Computed values of density of states near the Fermi level and work function for films with (10-10) faces

The table below lists the density of states near the Fermi level and work function of 7 films with (10-10) faces, all of which I calculated with PW91 in Quantum ESPRESSO. The crystal structures used here had already been relaxed with PBEsol.

```json
[
  {"crystal": "YInBiTe3(10-10)", "crystal structure": "–", "film": "8 Å, Y at the surface", "DOS within 0.2 eV of the Fermi level (states/eV per atom)": 0.3, "work function (eV)": 4.923},
  {"crystal": "Ti3Mo3C2N4(10-10)", "crystal structure": "–", "film": "7 Å, C at the surface", "DOS within 0.2 eV of the Fermi level (states/eV per atom)": 0.5, "work function (eV)": 4.446},
  {"crystal": "TiMoN2(10-10)", "crystal structure": "–", "film": "7 Å, N at the surface", "DOS within 0.2 eV of the Fermi level (states/eV per atom)": 0.6, "work function (eV)": 4.248},
  {"crystal": "Ti3Mo3P2N4(10-10)", "crystal structure": "–", "film": "7 Å, P at the surface", "DOS within 0.2 eV of the Fermi level (states/eV per atom)": 0.7, "work function (eV)": 4.988},
  {"crystal": "Ti3Mo3As2N4(10-10)", "crystal structure": "–", "film": "7 Å, As at the surface", "DOS within 0.2 eV of the Fermi level (states/eV per atom)": 0.7, "work function (eV)": 4.871},
  {"crystal": "ZrHf(10-10)", "crystal structure": "R-3m", "film": "6.3 Å", "DOS within 0.2 eV of the Fermi level (states/eV per atom)": 1.3, "work function (eV)": 3.723},
  {"crystal": "Pd(10-10)", "crystal structure": "hcp", "film": "18.8 Å", "DOS within 0.2 eV of the Fermi level (states/eV per atom)": 2.2, "work function (eV)": 5.240}
]
```

At the top of the range for density of states near the Fermi level is Pd(10-10) with 2.2 states/eV per atom, and at the bottom is YInBiTe3(10-10) with 0.3 states/eV per atom. For these crystals, knowing the density of states near the Fermi level does not tell me much about the work function. The mean density of states near the Fermi level is 0.6 states/eV per atom among the 4 crystals that contain molybdenum and 1.3 states/eV per atom among those that do not.